Here we compare formation energies for 13 crystals that contain germanium. The values come from calculations with r2SCAN+rVV10, run in VASP 6.6.1. Unlike the other values, the mean atomic mass is not computed. It is read off the formula.

```
crystal            formation energy (eV/atom)  mean atomic mass (u)
GeSn3O4 (P4mm)                         -1.368                    62
Ge2BiSbTe5 (P3m1)                      -0.123                   124
Si4GeC3 (R3m)                           0.022                    28
Si5GeC4 (R3m)                          -0.053                    26
ZrHfGe2O8 (I-4m2)                      -2.886                    45
Ge2O3 (R-3)                            -1.651                    39
HfTi2GeSe8 (Pmm2)                      -0.943                    82
ScGeBi3Se7 (P3m1)                      -0.687                   108
In2GeTe4 (R-3m)                        -0.271                   116
Si6GeC5 (P3m1)                         -0.104                    25
Mg2Ge2Te3Se3 (Cm)                      -0.427                    81
In3Ge2BiTe8 (Pm)                       -0.256                   123
Ga4GeTe7 (P-3m1)                       -0.188                   104
```

Formation energy and mean atomic mass do not follow each other in any clear way in this set. Si4GeC3 has the highest formation energy in the table, at 0.022 eV/atom. ZrHfGe2O8 has the lowest formation energy, at -2.886 eV/atom. The 3 crystals that contain oxygen have a mean formation energy of -1.968 eV/atom. The others average -0.303 eV/atom.